The following values of band gaps were calculated for 19 crystals that contain oxygen with PBE, using CP2K. The calculations used structures previously relaxed with r2SCAN. The mean atomic mass in the table is taken from the chemical formula, not from the calculations.

```
crystal             band gap (eV)  mean atomic mass (u)
TiNb2WO8 (Cm)               0.000                    45
NaInO (P4_222)              0.000                    51
HfTiPb2O6 (P4mm)            2.388                    74
ZrHfPb2O6 (P4mm)            2.182                    78
ZrHf2O6 (I4/mmm)            3.670                    60
Al2O3 (C2/m)                4.743                    20
WPb2TeO8 (I-4)              2.517                    71
HfWO5 (Pmn2_1)              1.004                    63
K3Nb3B2O12 (P-62m)          2.067                    30
WMoP2O10 (P4mm)             0.000                    36
TaNbO5 (Pmn2_1)             2.086                    51
Ba3ZrTi2O9 (P4mm)           1.833                    50
Au2O3 (Fdd2)                0.925                    88
Ta2O5 (Pmm2)                2.020                    63
KCaZrTaO6 (F-43m)           2.683                    45
ZrHfTi2O8 (Pmm2)            2.290                    41
KBa4Sb3O (I4/mcm)           1.032                   108
Ir3RuO8 (C2/m)              0.000                    67
SiGeSn2O8 (P2/m)            1.462                    39
```

The mean atomic mass varies without clear dependence on the band gap in this table.